I ran HSEsol calculations in VASP for 12 crystals of space group P3m1. The table gives their minimum direct gaps. The crystal structures had been relaxed beforehand with r2SCAN, a different method from the one used here. The mean atomic mass was not calculated. It is read off from the formula of each crystal.

```
crystal      mean atomic mass (u)  minimum direct gap (eV)
Al2Ga3InSb6                 92.38                    0.545
Sc3In4BN8                   44.81                    1.318
Al5BN6                      19.15                    5.525
MgSnPbS3                    74.40                    0.882
Al5GaAs3P3                  43.53                    2.204
Al2Ga3InP6                  46.98                    1.786
AlGeP                       43.53                    1.772
CuBiNF                      76.38                    1.396
Cd6Te2Se3S                  99.89                    0.801
AlInBN3                     32.44                    2.222
Ga2In4As3P3                 76.37                    0.691
Al2Ga3InAs6                 68.96                    1.070
```

Minimum direct gap and mean atomic mass mostly move in opposite directions. Where the minimum direct gap is larger, the mean atomic mass is usually lower. Compare CuBiNF with MgSnPbS3. CuBiNF has the larger minimum direct gap of the two, 1.396 eV against 0.882 eV. Its mean atomic mass is still higher, 76.38 u against 74.40 u.